# Table of minimum direct gap, ionisation energy and electron affinity: films with (11-20) faces

For each of 11 films with (11-20) faces, the table lists the minimum direct gap, ionisation energy and electron affinity. These are computed values, obtained with PBE+D3 as implemented in CP2K. All structures come from a preceding relaxation carried out with PBE.

\begin{tabular}{lrrrrr}
\hline
crystal & crystal structure & film & minimum direct gap (eV) & ionisation energy (eV) & electron affinity (eV) \\
\hline
GaAlAs2(11-20) & R3m & 8.1 Å & 1.4 & 5.20 & 4.1 \\
Zn3CdS4(11-20) & – & 8 Å, S at the surface & 2.3 & 6.20 & 3.9 \\
GaInAsN(11-20) & R3m & 7.4 Å & 0.5 & 4.50 & 4.3 \\
Al2O3(11-20) & R-3c & 4.8 Å & 2.9 & 6.77 & 3.9 \\
K4ZnP2(11-20) & R-3m & 14.2 Å & 0.4 & 2.77 & 2.3 \\
Al4AsP3(11-20) & R3m & 7.9 Å & 1.6 & 5.80 & 4.4 \\
Na3Li3Sb2(11-20) & P3m1 & 12.7 Å & 0.8 & 3.56 & 2.8 \\
GaInSbP(11-20) & R3m & 6.4 Å & 0.3 & 4.92 & 4.7 \\
Ca2NF(11-20) & R-3m & 7.1 Å & 1.0 & 2.86 & 1.9 \\
Ga2SbP(11-20) & P3m1 & 4.1 Å & 1.6 & 5.32 & 3.8 \\
Zn6Cd2SeS7(11-20) & – & 8 Å, Se at the surface & 2.2 & 6.13 & 3.9 \\
\hline
\end{tabular}

Crystals with a higher ionisation energy mostly have a larger minimum direct gap as well. One exception is GaInSbP(11-20). Its ionisation energy is higher than that of Ca2NF(11-20) (4.92 eV against 2.86 eV), and still its minimum direct gap, at 0.3 eV, is smaller than that of Ca2NF(11-20), at 1.0 eV.